Computed distance to the site's neighbours and change in volume per atom of point defects in crystals that contain copper

For 9 point defects in crystals that contain copper, the table gives the distance to the site's neighbours and change in volume per atom. These values come from calculations with PBEsol, carried out in GPAW 26.7.0.

```
crystal      crystal structure                      defect  mean distance to neighbours (Å)  change in volume (%)
Cu4BrCl3                  P3m1                      25% Mg                             2.78                  7.55
SrCuP                 P6_3/mmc  Pb-doped, cell of 24 atoms                             2.67                  4.73
AlCu                 NiAs type                    12.5% Au                             2.72                  3.16
Al3Cu3AgPt5               P2/m                      20% Au                             2.75                  1.78
Al4NiCuW2               P4/mmm                      25% Nb                             2.75                  1.27
Cu2ZnSnSe4                 I-4  Sb-doped, cell of 32 atoms                             2.68                  0.56
Cu                         fcc  Si-doped, cell of 27 atoms                             2.53                  0.18
GaCu2Bi                  P-6m2  Pb-doped, cell of 32 atoms                             2.70                 -0.31
CuAg5Sn2                  Pmm2                      25% Ge                             2.88                 -1.83
```

The change in volume per atom and the distance to the site's neighbours do not appear to be connected in any evident way here. The distance to the site's neighbours spans from 2.53 Å for Si-doped Cu up to 2.88 Å for CuAg5Sn2 with 25% Ge.